Data brief: density, volume per atom and elastic constant C11 of crystals that contain zinc

This brief records the density, volume per atom and elastic constant C11 calculated for 11 crystals that contain zinc. All values came from PBEsol calculations run in VASP.

| crystal | density (g/cm³) | volume per atom (Å³) | C11 (GPa) |
|---|---|---|---|
| Zn2Pb (antifluorite) | 8.10 | 23.08 | 37.5 |
| MgZnAsI (P3m1) | 4.12 | 29.37 | 56.6 |
| ZnS (P4_2/mnm) | 3.99 | 20.27 | 77.0 |
| ZnTe (R3m) | 5.73 | 27.95 | 85.4 |
| ZnGaAu (half-Heusler) | 10.11 | 18.19 | 105.0 |
| CaZnSbF (P4/nmm) | 5.25 | 19.47 | 119.6 |
| ZnCoTe2 (P-3m1) | 8.05 | 19.57 | 135.0 |
| ZnS (rock salt) | 5.11 | 15.82 | 161.2 |
| ZnSnO3 (R32) | 6.74 | 11.44 | 273.6 |
| Zn2C (antifluorite) | 6.99 | 11.30 | 310.6 |
| Mg3ZnO4 (P4/mmm) | 4.45 | 9.45 | 325.3 |

Mg3ZnO4 had the highest elastic constant C11, at 325.3 GPa, and Zn2Pb the lowest, at 37.5 GPa. Where the elastic constant C11 was higher, the volume per atom was usually smaller. ZnCoTe2 and ZnGaAu went against this tendency. ZnCoTe2 had the higher elastic constant C11 (135.0 GPa against 105.0 GPa), yet its volume per atom (19.57 Å³) was larger than that of ZnGaAu (18.19 Å³).